## Calculated band gaps for crystals of two elements

Below, the band gaps are listed for 8 crystals of two elements. These values were obtained from calculations with HSE03 in the unnamed plane-wave code. The calculations were done on structures that had previously been relaxed with r2SCAN. The column with the mean atomic mass is given by the formula alone and is not a calculated result.

```
crystal	structure	mean atomic mass (u)	band gap (eV)
Nb2W	I4/mmm	123.2	0.0
VW	Fd-3m	117.4	0.0
HfB2	P6/mmm	66.7	0.0
SnC	zinc blende	65.4	1.4
SnC	P3m1	65.4	1.5
SnC	wurtzite	65.4	1.6
TeO3	R-3c	43.9	2.7
SnO2	P6_422	50.2	3.5
```

For the 4 crystals that contain tin, the mean band gap is 2.0 eV. For the remaining ones, it is 0.7 eV. A tendency can be seen for the mean atomic mass to be lower where the band gap is larger. An exception is seen with SnO2 and TeO3: SnO2 has the larger band gap (3.5 eV against 2.7 eV), yet its mean atomic mass (50.2 u) is higher than that of TeO3 (43.9 u).